**Films that contain titanium: calculated work function and density of states near the Fermi level**

Calculations with r2SCAN in VASP provided the work function and density of states near the Fermi level of 12 films that contain titanium, which are listed in the table below. Before these calculations, all structures were relaxed with PBEsol.

| crystal | crystal structure | film | work function (eV) | DOS within 0.2 eV of the Fermi level (states/eV per atom) |
|---|---|---|---|---|
| TiPt(001) | Pmma | 14.5 Å | 3.91 | 0.87 |
| Ti2SiGe(100) | C2/m | 4.3 Å | 3.64 | 0.43 |
| Ti2CuAu(110) | P4mm | 6.8 Å | 4.47 | 0.93 |
| Ti2N(001) | I4_1/amd | 11.0 Å | 3.58 | 0.53 |
| TiAl6Ni(010) | C2/m | 5.9 Å | 4.39 | 0.57 |
| Zr2Ti2CN3(11-20) | R3m | 7.8 Å | 2.80 | 0.40 |
| Ti2SiGe3(100) | C2 | 4.3 Å | 4.50 | 0.67 |
| TiCoO3(0001) | R-3 | 9.2 Å | 4.59 | 0.46 |
| HfTi3(0001) | – | 9 Å, Hf at the surface | 4.54 | 1.43 |
| TiSi2(001) | Cmcm | 8.9 Å | 4.57 | 0.33 |
| Zr2Ti2NbN5(100) | C2/m | 13.4 Å | 3.71 | 0.43 |
| HfTiSiC(100) | Pmn2_1 | 6.1 Å | 3.20 | 0.79 |

Here the work function varies without clear regard to the density of states near the Fermi level. Splitting the table by whether the crystals contain nitrogen gives a mean work function of 3.36 eV for those 3 and 4.20 eV for the rest.